The surface energy and mean nearest-neighbour distance of films with (010) faces

For this part of the work we calculated the surface energy and mean nearest-neighbour distance of 11 films with (010) faces, using PET-OMAD-S+D3(BJ) as implemented in UPET 0.3.1, and the results are collected in the table below.

| crystal | crystal structure | film | surface energy (J/m²) | mean nearest-neighbour distance (Å) |
|---|---|---|---|---|
| HfSiO4(010) | Cmmm | 12.9 Å | 1.696 | 1.837 |
| HfSnO4(010) | P2_1/m | 6.9 Å | 1.666 | 1.986 |
| ZnCdSe2(010) | Cm | 8.3 Å | 0.543 | 2.439 |
| HfTiO4(010) | P2_12_12 | 10.1 Å | 1.679 | 1.884 |
| Ga2In3AsP4(010) | Imm2 | 8.1 Å | 0.975 | 2.427 |
| Sc3InN4(010) | C2/m | 8.0 Å | 3.197 | 2.131 |
| ZnCd3HgTe5(010) | Cm | 4.5 Å | 0.420 | 2.671 |
| AlAgSeS(010) | Cc | 8.2 Å | 0.698 | 2.332 |
| HfO2(010) | P2_1/c | 10.3 Å | 3.214 | 2.015 |
| ZnCdF4(010) | Cmmm | 14.0 Å | 0.585 | 2.059 |
| Cs2HfS3(010) | P2_1/m | 3.9 Å | 0.361 | 2.705 |

On the whole, crystals with a larger mean nearest-neighbour distance tend to have a lower surface energy, although the trend is not without exceptions. Against this trend, Sc3InN4(010) combines a larger mean nearest-neighbour distance than HfSnO4(010) (2.131 Å versus 1.986 Å) with a surface energy that is higher (3.197 J/m² versus 1.666 J/m²). Ga2In3AsP4(010) and ZnCdF4(010) form a further exception: Ga2In3AsP4(010) has the larger mean nearest-neighbour distance of the two (2.427 Å against 2.059 Å), yet its surface energy of 0.975 J/m² is higher than the 0.585 J/m² of ZnCdF4(010). The surface energy of HfSnO4(010) and of HfO2(010) differs clearly (1.666 J/m² and 3.214 J/m²) even though their mean nearest-neighbour distance is nearly identical (1.986 Å and 2.015 Å).